Table of computed degree of spin polarisation near the Fermi level and mean nearest-neighbour distance for crystals of three elements

Below we give the degree of spin polarisation near the Fermi level and mean nearest-neighbour distance for 19 crystals of three elements, as calculated with PBEsol in the unnamed plane-wave code.

| crystal | structure | degree of spin polarisation (%) | mean nearest-neighbour distance (Å) |
|---|---|---|---|
| MnNiSb | half-Heusler | 94.93 | 2.52 |
| Co3TeO6 | R3 | 89.31 | 1.98 |
| VNF | Cmmm | 86.21 | 1.92 |
| NbVO4 | P-4m2 | 84.39 | 1.96 |
| FeCo2Pb | Heusler | 72.36 | 2.60 |
| CoNi6Pt | P4/mmm | 70.88 | 2.46 |
| Fe5Co4Ni | P4/mmm | 70.55 | 2.42 |
| SmMn2Si2 | I4/mmm | 61.09 | 2.48 |
| Ga2FeTe4 | P-42m | 60.42 | 2.58 |
| Cr4C3N | Pm-3m | 42.26 | 2.02 |
| Fe6Ge2B | P-62m | 36.23 | 2.25 |
| MnCoB2 | I-4m2 | 35.66 | 1.94 |
| MnPdGe | P-62m | 29.08 | 2.55 |
| Fe3NiSi2 | Amm2 | 28.95 | 2.35 |
| Ga3Co2Ir | P4/mmm | 25.15 | 2.49 |
| V3Fe3Sn2 | P-6m2 | 22.37 | 2.53 |
| NbMnGe2 | P2_1 | 6.29 | 2.49 |
| CoMoSi4 | Cmmm | 5.37 | 2.52 |
| ZrCoH3 | Cmcm | 4.26 | 1.73 |

No systematic connection between mean nearest-neighbour distance and degree of spin polarisation near the Fermi level appears in these data. CoNi6Pt and Ga3Co2Ir have nearly the same mean nearest-neighbour distance (2.46 Å and 2.49 Å) but clearly different degree of spin polarisation near the Fermi level (70.88 % and 25.15 %).